# Elastic constant C12, elastic constant C33 and elastic constant C13 in a set of crystals of space group P-3m1

All of the numbers in the following table come from calculations with MACE-MPA-0, run in MACE. They give the elastic constant C12, elastic constant C33 and elastic constant C13 of 8 crystals of space group P-3m1.

```
crystal      C12 (GPa)  C33 (GPa)  C13 (GPa)
KAg3O2           23.88      14.99       10.0
BaMg2Bi2         21.93      46.59       22.7
SrSi2Sn2         50.70      56.43       29.4
Ge3Se2S          34.75      88.27       51.6
CuPdSn2          79.86     142.87       57.5
Ca2Li2Mg2O5      78.95     232.43       60.9
LaSc2N3          88.26     354.98       96.5
Y2ScN3           85.94     369.33       81.8
```

If we sort the table by elastic constant C33, Y2ScN3 comes out on top with 369.33 GPa, and KAg3O2 sits at the bottom with 14.99 GPa. As a rule of thumb for this table, a higher elastic constant C13 mostly comes with a higher elastic constant C33, even if not every pair of crystals follows it. The comparison of LaSc2N3 with Y2ScN3 goes against the trend. Although LaSc2N3 has the higher elastic constant C13 of the two, 96.5 GPa rather than 81.8 GPa, its elastic constant C33 is lower: 354.98 GPa against 369.33 GPa.